# Table of band gap, electron affinity and ionisation energy for films that contain oxygen

Here are band gap, electron affinity and ionisation energy for 9 films that contain oxygen. The calculations used rev-vdW-DF2 and were carried out in CP2K. The crystal structures were relaxed with PBE before these calculations.

| crystal | crystal structure | film | band gap (eV) | electron affinity (eV) | ionisation energy (eV) |
|---|---|---|---|---|---|
| Sr2ZrSnO6(100) | P4/mbm | 5.8 Å | 2.604 | 3.078 | 5.681 |
| LaNbO4(001) | I4_1/a | 8.8 Å | 3.874 | 3.210 | 7.085 |
| LiNbO3(10-11) | R-3 | 17.3 Å | 3.661 | 4.034 | 7.695 |
| BaAgO2(001) | Cmcm | 4.4 Å | 0.232 | 4.258 | 4.491 |
| MgTi2O5(001) | Cmcm | 5.1 Å | 2.705 | 3.590 | 6.295 |
| ZrHfSO3(010) | – | 10 Å, S at the surface | 2.350 | 4.893 | 7.243 |
| Al2O3(100) | C2/m | 11.6 Å | 4.355 | 2.762 | 7.117 |
| ZrHfSeO3(010) | – | 10 Å, Se at the surface | 1.906 | 4.757 | 6.663 |
| ZrHfO4(010) | – | 10 Å, O at the surface | 3.314 | 3.998 | 7.313 |

A larger electron affinity tends to go with a smaller band gap. Compare LiNbO3(10-11) with Sr2ZrSnO6(100). The electron affinity of LiNbO3(10-11), 4.034 eV, is larger than the 3.078 eV of Sr2ZrSnO6(100). The band gap of LiNbO3(10-11), 3.661 eV, is larger than the 2.604 eV of Sr2ZrSnO6(100). This goes against the tendency. A further case runs against the tendency. For ZrHfSO3(010), the electron affinity is 4.893 eV, and for BaAgO2(001) it is 4.258 eV. The band gap of ZrHfSO3(010) is larger, at 2.350 eV compared to 0.232 eV for BaAgO2(001). The electron affinity ranges from 2.762 eV for Al2O3(100) to 4.893 eV for ZrHfSO3(010).